For 12 crystals that contain barium, the elastic constant C13 and shear modulus were calculated with PBEsol using VASP 6.6.1, and the results are collected in the following table. Some of these crystals exist only on paper, and calculations like these do not show which of them can be made.

| crystal | C13 (GPa) | shear modulus (GPa) |
|---|---|---|
| Ba2NbVO6 (P4/mmm) | 87.0 | 107.77 |
| Ba2VSbO6 (P4/mmm) | 91.3 | 96.90 |
| Ba2NbFeO6 (P4/mmm) | 90.3 | 89.96 |
| Ba2HfPbO6 (P4/mmm) | 76.3 | 86.92 |
| BaPdO2 (P4/mmm) | 58.2 | 59.76 |
| BaAlS2F (P4/mmm) | 52.9 | 56.52 |
| BaAl4 (I4/mmm) | 35.5 | 34.38 |
| Ba2HfSe2S2 (I4/mmm) | 26.4 | 30.49 |
| Ba2CdSe2F2 (P-4m2) | 38.7 | 24.84 |
| BaAuBi (P6_3/mmc) | 21.7 | 24.29 |
| Ba4Bi2O (I4/mmm) | 20.3 | 20.52 |
| BaHgS2 (R-3m) | 25.2 | 3.19 |

At one end of the range lies Ba2NbVO6, with a shear modulus of 107.77 GPa. At the other lies BaHgS2, with 3.19 GPa. In most cases, a crystal with a higher elastic constant C13 also has a higher shear modulus.

Against this trend, Ba2VSbO6 has a higher elastic constant C13 than Ba2NbVO6 (91.3 GPa and 87.0 GPa), but a shear modulus that is lower, 96.90 GPa as opposed to 107.77 GPa. Averaged over the 6 crystals that contain oxygen, the shear modulus is 76.97 GPa. For the remaining crystals the mean is 28.95 GPa.